The minimum optical phonon frequency, elastic constant C44, density and elastic constant C13 shown here for 10 crystals of three elements come from SevenNet-l3i5 calculations run in SevenNet.

| crystal | structure | min. optical phonon at Γ (cm⁻¹) | C44 (GPa) | density (g/cm³) | C13 (GPa) |
|---|---|---|---|---|---|
| Mg2InN | R-3m | 47.86 | 10 | 4.20 | 20.66 |
| ScInO3 | R-3c | −160.47 | 57 | 5.41 | 73.43 |
| La2HC | R-3m | 82.43 | 22 | 6.03 | 34.36 |
| Na2ZnPt | P4/mmm | 102.19 | 12 | 6.39 | 25.35 |
| MnZn2Cu | P4/mmm | 101.30 | 44 | 7.82 | 97.72 |
| MgAg4Ge | P-6m2 | −56.64 | 0 | 7.96 | 51.66 |
| HfTi2N3 | P-3m1 | 123.89 | 153 | 8.46 | 193.46 |
| CuBiO2 | P4mm | 100.96 | 5 | 8.57 | 41.91 |
| Fe2Ni5Pt | P4/mmm | 88.12 | 91 | 10.59 | 153.44 |
| Ga2PtRh | P4/mmm | 48.71 | 13 | 12.24 | 139.08 |

In most cases, the crystals with a higher elastic constant C44 also show a higher elastic constant C13. Not every pair fits. The elastic constant C44 of Na2ZnPt is higher than that of MgAg4Ge (12 GPa against 0 GPa), and still the elastic constant C13 of Na2ZnPt is lower (25.35 GPa against 51.66 GPa). The elastic constant C13 ranges from 20.66 GPa for Mg2InN up to 193.46 GPa for HfTi2N3.

Imaginary phonon frequencies are written as negative values below. Their presence means this form of the structure isn't stable.